Calculated distance to the site's neighbours and density of states near the Fermi level of bismuth-doped crystals

All entries in the table come from r2SCAN calculations in VASP 6.6.1 and give the distance to the site's neighbours and density of states near the Fermi level of 10 bismuth-doped crystals.

| crystal | crystal structure | defect | mean distance to neighbours (Å) | DOS within 0.4 eV of the Fermi level (states/eV per atom) |
|---|---|---|---|---|
| AlRu | CsCl type | Bi-doped, cell of 32 atoms | 2.8135 | 0.563 |
| Cu3SbSe4 | I-42m | Bi-doped, cell of 32 atoms | 2.7410 | 0.402 |
| W4MoN5 | P-6m2 | Bi-doped, cell of 40 atoms | 3.0355 | 0.341 |
| NiSi | P2_13 | Bi-doped, cell of 32 atoms | 2.8106 | 0.318 |
| YAl2Ge2 | P-3m1 | Bi-doped, cell of 30 atoms | 2.7847 | 0.311 |
| HfTi2CN2 | P-3m1 | Bi-doped, cell of 24 atoms | 2.3788 | 0.304 |
| Ti3NbO8 | Pmm2 | Bi-doped, cell of 24 atoms | 2.2534 | 0.301 |
| TaSnS4 | – | Bi-doped, sheet, cell of 36 atoms | 2.7684 | 0.242 |
| Si2GeSnC2 | I-4m2 | Bi-doped, cell of 30 atoms | 2.2868 | 0.142 |
| Ta2NbN3 | P-62m | Bi-doped, cell of 36 atoms | 2.3799 | 0.137 |

The largest distance to the site's neighbours in the table belongs to Bi-doped W4MoN5 (3.0355 Å), the smallest distance to the site's neighbours to Bi-doped Ti3NbO8 (2.2534 Å). In most cases, the larger the distance to the site's neighbours, the higher the density of states near the Fermi level. Bi-doped Ta2NbN3 runs against this trend: its distance to the site's neighbours is larger than that of Bi-doped Ti3NbO8 (2.3799 Å against 2.2534 Å), yet its density of states near the Fermi level is lower (0.137 states/eV per atom against 0.301 states/eV per atom). The distance to the site's neighbours of Bi-doped AlRu (2.8135 Å) is close to that of Bi-doped YAl2Ge2 (2.7847 Å), yet their density of states near the Fermi level values differ clearly (0.563 states/eV per atom and 0.311 states/eV per atom).